# Table of density of states near the Fermi level and formation energy for crystals that contain zirconium

Listed here are the density of states near the Fermi level and formation energy of 11 crystals that contain zirconium. All values were obtained from PBE calculations run in GPAW 26.7.0.

| crystal | structure | DOS within 0.2 eV of the Fermi level (states/eV per atom) | formation energy (eV/atom) |
|---|---|---|---|
| Zr3Zn4W3 | Amm2 | 1.000 | 0.1350 |
| ZrTaMo | Cmmm | 1.157 | 0.0753 |
| Zr2Ni | I4/mcm | 1.088 | −0.3446 |
| Zr2InCo2 | P4/mbm | 0.927 | −0.3692 |
| Zr2InAu2 | P4/mbm | 0.622 | −0.5109 |
| ZrMoS8 | P422 | 0.321 | −0.5587 |
| SrZrNi4Si4 | P4mm | 0.604 | −0.6512 |
| Zr2HgN2 | P4mm | 0.419 | −0.7919 |
| ZrHf2BC2 | P3m1 | 0.243 | −0.7958 |
| Zr2NiP | P2_1/m | 0.735 | −1.0375 |
| Zr2HfCN2 | Immm | 0.272 | −1.5299 |

On the whole, density of states near the Fermi level increases along with formation energy: where the formation energy is higher, the density of states near the Fermi level is usually higher too. Exceptions exist, such as ZrMoS8 compared with Zr2NiP. The formation energy of ZrMoS8 (−0.5587 eV/atom) is higher than that of Zr2NiP (−1.0375 eV/atom), but its density of states near the Fermi level (0.321 states/eV per atom) is lower than 0.735 states/eV per atom. Of all entries, ZrTaMo has the highest density of states near the Fermi level, at 1.157 states/eV per atom, while ZrHf2BC2 has the lowest density of states near the Fermi level, at 0.243 states/eV per atom.

These results say nothing about whether all the crystals can be produced. Some of them are purely hypothetical.